**Calculated values of volume per atom, density, effective hole mass and band gap for crystals of space group I-4m2 that contain nitrogen**

The table lists the volume per atom, density, effective hole mass and band gap of 13 crystals of space group I-4m2 that contain nitrogen, calculated with PBE in VASP 6.6.1.

```
crystal       volume per atom (Å³)  density (g/cm³)  hole mass (mₑ)  band gap (eV)
Al2GaP2N                      16.7            3.300            0.25           0.37
YSc2AlN4                      11.8            4.599            0.35           0.45
YScAl2Ga4N8                   12.6            4.765            1.52           1.71
Sc2InBN4                      11.2            5.014            0.52           0.68
ScAl2Ga4InN8                  12.3            5.094            0.48           1.69
YSc2GaN4                      12.1            5.213            0.29           0.67
Sc2AlInN4                     11.3            5.290            0.71           1.47
AlGa4N5                       11.5            5.411            0.41           1.94
YSc2InN4                      12.8            5.681            0.40           0.78
YAlGa2N4                      11.1            5.838            0.23           0.31
Sc2GaInN4                     11.6            5.918            0.82           1.55
La3Ti2N3O4                    13.5            6.346            0.61           1.04
La3Si2N3O4                    12.0            6.657            1.07           1.17
```

A tendency was seen for the band gap to be larger in crystals with a larger effective hole mass. The trend was broken by La3Si2N3O4 and AlGa4N5: although the effective hole mass was larger for La3Si2N3O4 (1.07 mₑ) than for AlGa4N5 (0.41 mₑ), the band gap of La3Si2N3O4 was smaller, at 1.17 eV against 1.94 eV. The series YSc2AlN4 0.45 eV, YSc2GaN4 0.67 eV, YSc2InN4 0.78 eV differed only in one element, taken from successive rows of the same group, and the band gap grew monotonically. With 1.94 eV, AlGa4N5 showed the largest band gap of all entries. At the other end, the band gap of YAlGa2N4 was 0.31 eV.